# Crystals of space group P3m1: calculated elastic constant C44, bulk modulus and minimum optical phonon frequency

Listed below are 14 crystals of space group P3m1 with their elastic constant C44, bulk modulus and minimum optical phonon frequency, all calculated with PET-OMat-S in UPET.

```
crystal     C44 (GPa)  bulk modulus (GPa)  min. optical phonon at Γ (cm⁻¹)
VMoSi2C4           57               202.3                           101.10
Si3Ge5Pb3C         26                52.1                            22.90
Ta3VN2             77               247.0                            47.80
Ag2AuSb             5                80.5                            28.23
TiCrSiC3           35               167.2                           107.03
NiPdRuSi6          33               141.9                            56.47
MgCoO2             37               119.8                           127.41
Si2SnPb5           11                32.9                            16.30
VCoRuSi6          103               142.6                           110.21
Al2GaSb3           26                48.4                            43.93
Be3Cd3TeS5         15                57.2                            16.80
AlIn2P2N           31                77.2                            61.11
B2AsN             107               172.4                           179.87
Mg2CdCo3O6         62               149.1                            68.12
```

- Crystals with a higher elastic constant C44 mostly have a higher bulk modulus as well, though not without exceptions.
- Consider Al2GaSb3 and Ag2AuSb. Although the elastic constant C44 of Al2GaSb3 is higher (26 GPa against 5 GPa), its bulk modulus is lower: 48.4 GPa against 80.5 GPa.
- VCoRuSi6 is another exception: its elastic constant C44 is higher than that of VMoSi2C4 (103 GPa vs. 57 GPa), yet its bulk modulus is lower (142.6 GPa vs. 202.3 GPa).
- Values of bulk modulus range from 32.9 GPa for Si2SnPb5 up to 247.0 GPa for Ta3VN2.